The table below lists 10 films with (10-10) faces that contain silicon with their mean nearest-neighbour distance and surface energy. All of these values come from MACE-MPA-0 calculations run in MACE 0.3.16.

```
crystal          crystal structure    film  mean nearest-neighbour distance (Å)  surface energy (J/m²)
TiSiC2(10-10)               P6_3mc   5.6 Å                                 1.87                   1.86
TaSiC2(10-10)               P6_3mc  11.1 Å                                 1.92                   1.41
AlCo2Si2(10-10)              P-3m1  10.2 Å                                 2.27                   2.12
Co2NiSi6(10-10)              P-3m1  13.2 Å                                 2.29                   1.64
CoNi2Si6(10-10)              P-3m1   9.8 Å                                 2.29                   1.43
NiPdSi(10-10)                P-62m  15.8 Å                                 2.35                   1.66
Fe2Si(10-10)                 P-3m1  13.5 Å                                 2.37                   2.27
NbReSi(10-10)                P-62m   6.0 Å                                 2.52                   2.63
Al2Si(10-10)             CdI2 type   7.4 Å                                 2.63                   0.73
HfSi(10-10)              NiAs type   6.4 Å                                 2.65                   1.33
```

Knowing the mean nearest-neighbour distance of a crystal here doesn't let you guess its surface energy. There is no clear pattern between them.